### Survey of density and mean nearest-neighbour distance across crystals of space group P4/mmm

Calculations with r2SCAN in VASP provided the density and mean nearest-neighbour distance of 11 crystals of space group P4/mmm, which are presented in the following table. The mean atomic mass is determined by the formula of each crystal and is therefore independent of the calculations.

```
crystal     density (g/cm³)  mean nearest-neighbour distance (Å)  mean atomic mass (u)
AgPt                  15.52                                2.766                 151.5
CsKAu2                 6.67                                3.577                 141.5
Mg5ZnO6                4.20                                2.095                  23.6
Ga2NiPt               12.17                                2.564                  98.3
TiTaCN                10.18                                2.179                  63.7
Ba2ZnCuO4              5.54                                2.065                  58.4
CdAg                   9.75                                2.918                 110.1
CdPb3Te4               7.75                                3.119                 155.6
BiClF2                 4.24                                2.371                  70.6
LaLuN2                 8.82                                2.521                  85.5
LuPb2AsSe6             6.59                                2.729                 113.8
```

- On the whole, a higher mean atomic mass is accompanied by a larger mean nearest-neighbour distance.
- An exception is AgPt. Its mean atomic mass (151.5 u) is higher than that of CsKAu2 (141.5 u), yet its mean nearest-neighbour distance, 2.766 Å, is smaller than the 3.577 Å of CsKAu2.
- CsKAu2 shows the largest mean nearest-neighbour distance in the set, 3.577 Å, while the smallest mean nearest-neighbour distance, 2.065 Å, is found for Ba2ZnCuO4.